**Table of band gap and effective electron mass for crystals of space group P4/mmm that contain oxygen**

The table below lists the band gap and effective electron mass I have calculated so far for 6 crystals of space group P4/mmm that contain oxygen, using PBEsol+U in SIESTA. For the structures I used geometries previously relaxed with PBEsol.

| crystal | band gap (eV) | electron mass (mₑ) |
|---|---|---|
| ZrTiPb2O6 | 2.16 | 0.268 |
| TiSnPb2O6 | 2.11 | 0.298 |
| Ba3Ti2SnO9 | 2.08 | 0.679 |
| BaSrTiSnO6 | 1.99 | 0.689 |
| HfTiGe2O6 | 1.14 | 0.253 |
| Mg2HfTiO6 | 0.72 | 0.273 |

The band gap ranges from 0.72 eV for Mg2HfTiO6 to 2.16 eV for ZrTiPb2O6. Knowing the effective electron mass of a crystal here tells me little about its band gap. Among the crystals that contain tin, 3 in all, the band gap averages 2.06 eV, against 1.34 eV for the others. The effective electron mass of ZrTiPb2O6, 0.268 mₑ, is close to that of Mg2HfTiO6, 0.273 mₑ. The band gap is not, since I get 2.16 eV and 0.72 eV.